This entry collects band gaps of 8 crystals of four elements. We calculated everything with HSE06, using VASP 6.6.1. The structures used here were relaxed with r2SCAN first. Mean atomic mass is worked out from the formula, not computed in the runs.

```json
[
  {"crystal": "CsAlC2O6", "structure": "R-3", "band gap (eV)": 6.487, "mean atomic mass (u)": 28.0},
  {"crystal": "LaMgScO4", "structure": "I4mm", "band gap (eV)": 4.197, "mean atomic mass (u)": 38.9},
  {"crystal": "Al2CuAgS4", "structure": "I-42m", "band gap (eV)": 2.597, "mean atomic mass (u)": 44.2},
  {"crystal": "Ag4SiGeS6", "structure": "P1", "band gap (eV)": 2.004, "mean atomic mass (u)": 60.4},
  {"crystal": "YSc2AlN4", "structure": "R-3m", "band gap (eV)": 1.153, "mean atomic mass (u)": 32.7},
  {"crystal": "CoWPb2O6", "structure": "Fm-3m", "band gap (eV)": 0.000, "mean atomic mass (u)": 75.3},
  {"crystal": "BSbAsP", "structure": "R3m", "band gap (eV)": 0.000, "mean atomic mass (u)": 59.6},
  {"crystal": "Sr2ZrRuO6", "structure": "I4/m", "band gap (eV)": 0.000, "mean atomic mass (u)": 46.4}
]
```

Among the crystals, 3 contain aluminium. Their mean band gap is 3.412 eV, against 1.240 eV for the remaining ones. Band gap and mean atomic mass tend to move in opposite directions here: where the band gap is larger, the mean atomic mass is mostly lower. Not every pair follows it. For Al2CuAgS4 the band gap is 2.597 eV and for YSc2AlN4 it is 1.153 eV, but the mean atomic mass of Al2CuAgS4 (44.2 u) is higher than that of YSc2AlN4 (32.7 u).